Calculated change in volume per atom and density of states near the Fermi level of point defects in crystals that contain tantalum

The table lists the change in volume per atom and density of states near the Fermi level of 10 point defects in crystals that contain tantalum, calculated with PBEsol in the unnamed code.

```
crystal    crystal structure                      defect  change in volume (%)  DOS within 0.4 eV of the Fermi level (states/eV per atom)
TaB2                  P6/mmm   V-doped, cell of 24 atoms                  −1.6                                                       0.32
TaSi4C5                 P3m1  Ga-doped, cell of 40 atoms                  −0.9                                                       0.11
Ta2Nb4C3                  Cm  Mo-doped, cell of 27 atoms                  −0.7                                                       0.43
Ta2CN                 Cmc2_1   S-doped, cell of 32 atoms                   2.6                                                       0.48
Ta2NbW5                 P2/m                      25% Hf                   0.8                                                       0.65
Ta5Si3                I4/mcm  Al-doped, cell of 32 atoms                   0.6                                                       0.34
Ta2GaC              P6_3/mmc  Zn-doped, cell of 32 atoms                   0.1                                                       0.35
TaC                rock salt  Cr-doped, cell of 32 atoms                  −1.1                                                       0.35
Ta                       bcc  Gd-doped, cell of 32 atoms                   1.2                                                       1.28
TaNb3Al12               P2/m  Ga-doped, cell of 32 atoms                   0.0                                                       0.17
```

The change in volume per atom ranges from −1.6 % for V-doped TaB2 to 2.6 % for S-doped Ta2CN. There is a general trend in the table. When the change in volume per atom is larger, the density of states near the Fermi level is in most cases higher as well. An exception can be seen in Al-doped Ta5Si3 and Mo-doped Ta2Nb4C3. With a change in volume per atom of 0.6 % against −0.7 %, Al-doped Ta5Si3 has the larger change in volume per atom, and still its density of states near the Fermi level is lower: 0.34 states/eV per atom against 0.43 states/eV per atom for Mo-doped Ta2Nb4C3.